We calculate the elastic constant C44, elastic constant C33, transverse speed of sound and elastic constant C11 of 18 crystals of three elements with PET-OMat-S, using UPET, and collect the results in the table below.

```
crystal   structure  C44 (GPa)  C33 (GPa)  transverse speed of sound (km/s)  C11 (GPa)
Mg2HgTe3      I-4m2       16.1         41                              1.53      54.64
GaCuAg         P3m1       21.1        147                              1.55     114.32
NiCuTe2        R-3m       37.8         99                              1.77     110.27
La2In8Co     P4/mmm       29.4         95                              2.02      97.38
In3SbP2       I-4m2       31.3         69                              2.20      85.50
Ti2CuMo      P4/mmm       23.8        206                              2.31     209.35
CoNi4Pd5      P-6m2       47.1        287                              2.37     262.39
NiIrSi4      P4/mmm       50.5        214                              2.44     226.30
BePbS2       P4/mmm       24.9        136                              2.44     101.86
Al2Ni2Ag       R-3m       52.0        234                              2.61     176.00
Na6SeS2      I4/mmm       14.1         46                              2.63      43.04
MnFe2Pt       P-6m2       69.7        483                              2.68     466.04
FeNi6Pd      P4/mmm      117.5        261                              3.05     254.43
AlRu2Mo3     P4/mmm      144.7        261                              3.07     397.88
ZrHf3N4      I4/mmm      103.4        513                              3.34     515.03
NbCrN2         R-3m      135.1        354                              3.91     513.22
V3AlC2     P6_3/mmc      162.6        365                              5.33     358.75
B3P2N          P3m1      153.5        498                              6.90     348.36
```

The transverse speed of sound ranges from 1.53 km/s for Mg2HgTe3 to 6.90 km/s for B3P2N. The table shows a tendency for transverse speed of sound and elastic constant C44 to rise together. One departure is seen for Na6SeS2, whose transverse speed of sound of 2.63 km/s is higher than the 1.77 km/s of NiCuTe2, while its elastic constant C44 of 14.1 GPa is lower than the 37.8 GPa of NiCuTe2. For the 3 crystals that contain nitrogen, the mean transverse speed of sound is 4.72 km/s. For all others it is 2.53 km/s.